Using the unnamed code with HSE06, we computed the volume per atom, minimum direct gap and formation energy for a set of 15 crystals that contain germanium, listed in the table that follows. The mean atomic mass in the table is not a calculated result but follows directly from each formula.

```
crystal,structure,mean atomic mass (u),volume per atom (Å³),minimum direct gap (eV),formation energy (eV/atom)
Hf2SiGeO8,I-4m2,49,11.21,6.892,-2.98
ZrGe2O6,P-31m,37,10.39,5.535,-2.31
GeO2,P4_12_12,35,15.62,5.497,-1.68
Ca2Ge3O8,C2/m,33,11.62,5.410,-2.23
ZnGeP2,I-42d,50,20.12,2.065,-0.28
CdGeP2,I-42d,62,22.49,1.667,-0.17
MgGeAs2,I-42d,62,24.72,1.497,-0.35
IrGeP,Pmn2_1,99,15.69,1.098,-0.64
Ag2GeTeS2,Imm2,80,25.56,0.995,-0.26
ZnCu2GeSe4,I-42m,73,22.11,0.882,-0.49
Ag2HgGeSe2S2,Fmm2,89,25.03,0.820,-0.30
MgAg2GeTe4,I-42m,103,32.12,0.816,-0.37
CdGeAs2,I-42d,84,25.33,0.453,-0.16
Sr6SiGeO2,P4/mmm,66,25.59,0.258,-1.40
In4GeSb2Se,I-42m,107,32.35,0.225,-0.24
```

Crystals with a higher formation energy mostly have a larger volume per atom as well, though the trend is not strict. Compare ZnGeP2 with Sr6SiGeO2: the formation energy is higher for ZnGeP2 (−0.28 eV/atom against −1.40 eV/atom), while the volume per atom is smaller (20.12 Å³ against 25.59 Å³). The mean formation energy is −2.12 eV/atom among the 5 crystals that contain oxygen and −0.33 eV/atom among the rest.